Table of Young's modulus, formation energy, bulk modulus and density, calculated with SevenNet-0 in SevenNet 0.13.0, covering 10 crystals of space group Pm.

| crystal | Young's modulus (GPa) | formation energy (eV/atom) | bulk modulus (GPa) | density (g/cm³) |
|---|---|---|---|---|
| In6Sb2AsP3 | 41.49 | -0.1532 | 42.40 | 5.1 |
| Co2Pd2Si3Ge | 125.26 | -0.5486 | 168.48 | 7.4 |
| Hf5GeN8 | 115.39 | -1.3144 | 120.14 | 8.3 |
| Al3BAs2P2 | 90.67 | -0.3308 | 81.93 | 3.2 |
| Ni2PdRuSi4 | 127.15 | -0.5640 | 159.80 | 6.8 |
| Ga6Sb2AsP3 | 59.20 | -0.2802 | 56.33 | 4.8 |
| Co3Ni4PtSi4 | 118.51 | -0.5423 | 189.81 | 8.7 |
| Li4MgZnSiGeO8 | 106.36 | -2.2673 | 82.80 | 3.3 |
| Co3Ni3Pt2 | 217.37 | 0.0460 | 261.96 | 12.5 |
| Al6Sb2AsP3 | 73.22 | -0.4239 | 68.99 | 3.3 |

Co3Ni3Pt2 has the highest Young's modulus, at 217.37 GPa. In6Sb2AsP3 has the lowest, at 41.49 GPa. There is a general tendency here for a higher Young's modulus to go with a higher bulk modulus. Compare Ni2PdRuSi4 with Co3Ni4PtSi4: Ni2PdRuSi4 has the higher Young's modulus (127.15 GPa against 118.51 GPa) but the lower bulk modulus (159.80 GPa against 189.81 GPa). Replacing one element by the next one down its group lowers the Young's modulus each time: Al6Sb2AsP3 73.22 GPa, Ga6Sb2AsP3 59.20 GPa, In6Sb2AsP3 41.49 GPa. Taking only the 3 crystals that contain antimony gives a mean Young's modulus of 57.97 GPa. All other entries give 128.67 GPa.